**Calculated effective hole mass, density and band gap for crystals of space group P3m1**

The table lists effective hole mass, density and band gap for 8 crystals of space group P3m1. All values were calculated with r2SCAN+D4 in VASP 6.6.1.

| crystal | hole mass (mₑ) | density (g/cm³) | band gap (eV) |
|---|---|---|---|
| Zn2IN | 0.24 | 5.8 | 0.57 |
| Al2SbP | 0.28 | 3.5 | 0.73 |
| MgZn3Te4 | 0.31 | 5.1 | 1.90 |
| Al4TeSeS2 | 0.31 | 3.2 | 0.78 |
| In4TeSeS2 | 0.32 | 5.1 | 0.66 |
| MgZn3Se4 | 0.38 | 4.8 | 2.10 |
| Si4Se7S | 0.40 | 4.5 | 0.76 |
| MgZn3S4 | 0.54 | 3.6 | 2.92 |

The band gap ranges from 0.57 eV for Zn2IN to 2.92 eV for MgZn3S4. Crystals with a larger band gap mostly have a larger effective hole mass as well.

The tendency does not always hold. For MgZn3Te4, the band gap is larger than for Si4Se7S (1.90 eV against 0.76 eV), and still its effective hole mass is smaller (0.31 mₑ against 0.40 mₑ). Of the crystals listed, 3 contain magnesium. For them the band gap averages 2.31 eV. The remaining crystals average 0.70 eV. Down the group the band gap drops without a break: MgZn3S4 2.92 eV, MgZn3Se4 2.10 eV, MgZn3Te4 1.90 eV.